Results: band gaps for crystals of space group P-3m1

I ran PBE calculations in FLEUR for 9 crystals of space group P-3m1 and collected their band gaps in the table below. Before these calculations I had relaxed all crystal structures with PBEsol. I did not calculate the mean atomic mass. It is fixed by the formula of each crystal.

<table>
<tr><th>crystal</th><th>band gap (eV)</th><th>mean atomic mass (u)</th></tr>
<tr><td>CuAg5Sn6</td><td>0.000</td><td>109.60</td></tr>
<tr><td>La2Se3</td><td>1.750</td><td>102.95</td></tr>
<tr><td>Ni5CuSn6</td><td>0.000</td><td>89.11</td></tr>
<tr><td>La2S3</td><td>2.214</td><td>74.80</td></tr>
<tr><td>LaAl2Ge2</td><td>0.000</td><td>67.63</td></tr>
<tr><td>Cs2InCuCl6</td><td>1.090</td><td>65.69</td></tr>
<tr><td>La2O3</td><td>3.865</td><td>65.16</td></tr>
<tr><td>LuGa2BiO6</td><td>1.730</td><td>61.94</td></tr>
<tr><td>Co2RuSi6</td><td>0.000</td><td>43.05</td></tr>
</table>

The band gap drops steadily down the group: La2O3 3.865 eV, La2S3 2.214 eV, La2Se3 1.750 eV. There is no clear tendency linking mean atomic mass and band gap among these entries.

For Cs2InCuCl6 I get a mean atomic mass of 65.69 u and for La2O3 one of 65.16 u, so nearly the same. Their band gaps, 1.090 eV and 3.865 eV, are clearly apart. I split the table: the 4 crystals that contain lanthanum average 1.957 eV in band gap, the remaining ones 0.564 eV.

PBE usually underestimates band gaps compared with measurement.